# Calculated maximum atomic spin moments of crystals of space group F-43m

For 13 crystals of space group F-43m, the maximum atomic spin moments were calculated with PBEsol, using VASP 6.6.1, and are collected in the table. No calculation is involved in the mean atomic mass, which is fixed by the formula.

```
crystal     max. spin moment of an atom (μB)  mean atomic mass (u)
ErNi4Au                                  2.7                  99.8
Co2AgSn                                  1.5                  86.1
AlNiRhRu                                 0.2                  72.4
Cr4AlCuSe8                               2.9                  66.4
TaFeSnPbO6                               4.0                  65.9
MgSc4MnSe8                               4.2                  63.6
MnFeRhSi                                 2.9                  60.4
FeCuRh4S8                                2.7                  56.3
Cr4InAuS8                                2.9                  55.4
Cr4FeCuS8                                2.9                  41.7
TiCuPbH6                                 0.5                  36.1
Al4CoCuO8                                2.7                  25.6
CsNaMnH6                                 3.0                  24.1
```

No consistent tendency links the maximum atomic spin moment to the mean atomic mass among the listed crystals. The maximum atomic spin moment ranges from 0.2 μB for AlNiRhRu to 4.2 μB for MgSc4MnSe8. The 3 crystals that contain manganese have a mean maximum atomic spin moment of 3.4 μB, against 2.3 μB for the remaining crystals.